Crystals that contain cadmium, transverse speed of sound, bulk modulus, mean nearest-neighbour distance and elastic constant C33

For 12 crystals that contain cadmium we now have transverse speed of sound, bulk modulus, mean nearest-neighbour distance and elastic constant C33, calculated at the SevenNet-l3i5 level in SevenNet. They are all in the table.

```
crystal      structure  transverse speed of sound (km/s)  bulk modulus (GPa)  mean nearest-neighbour distance (Å)  C33 (GPa)
Zn3Cd2Se2S3        R3m                              1.98               56.73                                 2.44      102.5
Cd4Hg2TeSe5       P3m1                              1.41               41.30                                 2.71       67.2
SrCd2F6          P-3m1                              2.23               85.10                                 2.38      122.1
CdPbSe2           R-3m                              1.68               58.33                                 2.95       84.5
Cd5HgSe3S3        P3m1                              1.63               49.11                                 2.61       78.8
ZnCd4O5           R-3m                              2.22              133.63                                 2.33      206.3
CdPbO3             R32                              2.09              112.95                                 2.23      141.1
YCd4AsO4        P4/mmm                              2.10               81.25                                 2.35      115.6
Cd6Se5S             R3                              1.63               46.57                                 2.64       75.4
Ba2MnCdO4       P4/mmm                              2.35               51.86                                 2.25      112.1
InCd2N            R-3m                              1.40               56.12                                 2.58       77.0
Cs2CdCl4        I4/mmm                              1.11               16.15                                 2.91       29.6
```

Roughly speaking, mean nearest-neighbour distance runs against elastic constant C33: a higher elastic constant C33 mostly goes with a smaller mean nearest-neighbour distance. Compare CdPbSe2 with Cd6Se5S: elastic constant C33 is 84.5 GPa and 75.4 GPa, mean nearest-neighbour distance is 2.95 Å and 2.64 Å. So CdPbSe2 has the higher elastic constant C33 but the larger mean nearest-neighbour distance. CdPbSe2 comes out with the largest mean nearest-neighbour distance, 2.95 Å. The smallest mean nearest-neighbour distance belongs to CdPbO3, at 2.23 Å.